The table below lists the density and mean nearest-neighbour distance of 11 crystals that contain carbon. All values were calculated with GFN1-xTB in tblite 0.8.0.

| crystal | structure | density (g/cm³) | mean nearest-neighbour distance (Å) |
|---|---|---|---|
| SiGe7C8 | P3m1 | 4.976 | 1.880 |
| TiVC2 | R-3m | 5.606 | 2.078 |
| Ti2CN | Cmmm | 5.301 | 2.092 |
| Si5GeC2 | Cm | 3.049 | 1.926 |
| Ti8CN3 | C222 | 4.893 | 2.077 |
| TaSi5Ge3C3 | P3m1 | 4.859 | 2.088 |
| SiC3 | Fmm2 | 3.057 | 1.670 |
| TaSi7C8 | R3m | 4.236 | 1.940 |
| Si6SnC3 | Cm | 3.754 | 1.985 |
| Ge5C3 | P-43m | 5.412 | 2.127 |
| Hf2TaSi9C12 | P31m | 5.223 | 1.953 |

In most cases, a larger mean nearest-neighbour distance goes together with a higher density. Compare Si6SnC3 and SiGe7C8: the mean nearest-neighbour distance is larger for Si6SnC3 (1.985 Å as opposed to 1.880 Å), yet the density of Si6SnC3 is lower, at 3.754 g/cm³ against 4.976 g/cm³. Of the crystals in the table, Ge5C3 has the largest mean nearest-neighbour distance, at 2.127 Å, and SiC3 has the smallest, at 1.670 Å.